# Point defects in crystals that contain platinum: distance to the site's neighbours and change in volume per atom

The table below gives the distance to the site's neighbours and change in volume per atom for 14 point defects in crystals that contain platinum. All numbers come from PBEsol calculations run in VASP 6.6.1.

| crystal | crystal structure | defect | mean distance to neighbours (Å) | change in volume (%) |
|---|---|---|---|---|
| Ti2Pt2SiGe | R3m | P-doped, cell of 24 atoms | 2.5251 | −0.114 |
| PtSi | Pnma | 12.5% Al | 2.6329 | 0.224 |
| Ga3Pt5 | Cmmm | Si-doped, cell of 32 atoms | 2.7419 | 0.242 |
| PtBi | NiAs type | 6.25% Sn | 2.7757 | −0.767 |
| NiPtSiGe | Pmn2_1 | Pb-doped, cell of 32 atoms | 2.8042 | 3.428 |
| NiPt3Si4 | Pm | 6.25% Sb | 2.6839 | 2.255 |
| Al6Ni3PtRu2 | P4/mmm | Ag-doped, cell of 48 atoms | 2.7699 | 0.551 |
| Ni5Pt2 | R-3m | 5% Fe | 2.5724 | 0.228 |
| PtBiSb | R3 | 12.5% In | 2.7980 | −0.518 |
| NiPtSi2 | Pmn2_1 | 6.25% In | 2.6639 | 1.986 |
| Al4CuPt | R-3m | Ga-doped, cell of 24 atoms | 2.7417 | −0.049 |
| PtIrSi2 | P2_1/m | In-doped, cell of 32 atoms | 2.7212 | 1.788 |
| Pt2Si | I4/mmm | Bi-doped, cell of 24 atoms | 2.7053 | 4.832 |
| Cs2PtC2 | P-3m1 | Pd-doped, cell of 30 atoms | 1.9825 | 0.070 |

In this table, the change in volume per atom and the distance to the site's neighbours are not clearly related. Among these crystals, the distance to the site's neighbours is largest for Pb-doped NiPtSiGe, with 2.8042 Å. It is smallest for Pd-doped Cs2PtC2, with 1.9825 Å.